# Change in volume per atom and distance to the site's neighbours for a set of point defects in crystals that contain molybdenum

The values in the table come from MACE-MPA-0+D3(BJ) calculations in MACE and give the change in volume per atom and distance to the site's neighbours of 9 point defects in crystals that contain molybdenum.

| crystal | crystal structure | defect | change in volume (%) | mean distance to neighbours (Å) |
|---|---|---|---|---|
| MoN2 | P6_3/mmc | V-doped, cell of 24 atoms | -1.6 | 2.084 |
| Mo2SeS3 | Pmn2_1 | 25% Fe | -0.1 | 2.290 |
| WMoS4 | Pmmn | 25% Al | 0.5 | 2.388 |
| Mo4Te3Se2S3 | P3m1 | Fe-doped, cell of 36 atoms | -0.5 | 2.500 |
| Mo2Se3S | P3m1 | Cl-doped, cell of 24 atoms | 1.8 | 2.530 |
| Mo4SeS7 | Pm | 7.14% As | 0.3 | 2.536 |
| WMo3S8 | Pmm2 | Bi-doped, cell of 24 atoms | 2.8 | 2.630 |
| WMoTe2Se2 | P3m1 | Sc-doped, cell of 24 atoms | 1.6 | 2.711 |
| MoS2 | P6_3/mmc | I-doped, cell of 24 atoms | 4.2 | 2.738 |

I-doped MoS2 has the largest change in volume per atom in the table, 4.2 %, and V-doped MoN2 has the smallest, -1.6 %. Where the change in volume per atom is larger, the distance to the site's neighbours is mostly larger too. An exception is Mo2SeS3 with 25% Fe: its change in volume per atom of -0.1 % is larger than that of Fe-doped Mo4Te3Se2S3 (-0.5 %), while its distance to the site's neighbours of 2.290 Å is smaller than that of Fe-doped Mo4Te3Se2S3 (2.500 Å).